**Results for point defects in crystals that contain silicon: change in volume per atom and distance to the site's neighbours**

For 13 point defects in crystals that contain silicon, the change in volume per atom and distance to the site's neighbours were calculated with PBE, using Quantum ESPRESSO 7.5. The results are given in the table below.

\begin{tabular}{lrrrr}
\hline
crystal & crystal structure & defect & change in volume (\%) & mean distance to neighbours (Å) \\
\hline
SiO2 & rutile & 12.5\% Al & 1.8 & 1.87 \\
SiC & Imm2 & 12.5\% N, +2.25\% biaxial strain in the (110) plane & -0.8 & 1.96 \\
Sc2Si2O7 & C2/m & Sb-doped, cell of 33 atoms & 3.0 & 1.98 \\
SiGeO4 & Cmmm & 25\% Sb & 9.0 & 2.06 \\
Si5SnC6 & P3m1 & 16.7\% P & 21.6 & 2.18 \\
CoNi2Si6 & P-3m1 & 12.5\% Cu & 1.1 & 2.40 \\
Si4Sn & R-3m & Ga-doped, cell of 30 atoms & 0.3 & 2.46 \\
NbV2WSi8 & Pmmm & Ti-doped, cell of 24 atoms & 1.3 & 2.63 \\
TiCoNiSi3 & R3m & Sc-doped, −1\% biaxial strain in the (0001) plane, cell of 24 atoms & 0.9 & 2.66 \\
Ni3PtSi4 & Pmc2\_1 & 12.5\% Sn & 4.7 & 2.67 \\
TiSi & Pnma & 25\% Sc & 5.0 & 2.71 \\
RuSi & P2\_13 & Sb-doped, cell of 32 atoms & 2.4 & 2.82 \\
HfTaSi & Amm2 & 25\% Y & 2.8 & 2.96 \\
\hline
\end{tabular}

Of the crystals in the table, HfTaSi with 25% Y has the largest distance to the site's neighbours, at 2.96 Å, and SiO2 with 12.5% Al has the smallest, at 1.87 Å. The distance to the site's neighbours does not follow the change in volume per atom in any clear way across this set. Of the crystals in the table, 3 contain oxygen. Their mean distance to the site's neighbours is 1.97 Å, while the remaining crystals average 2.54 Å.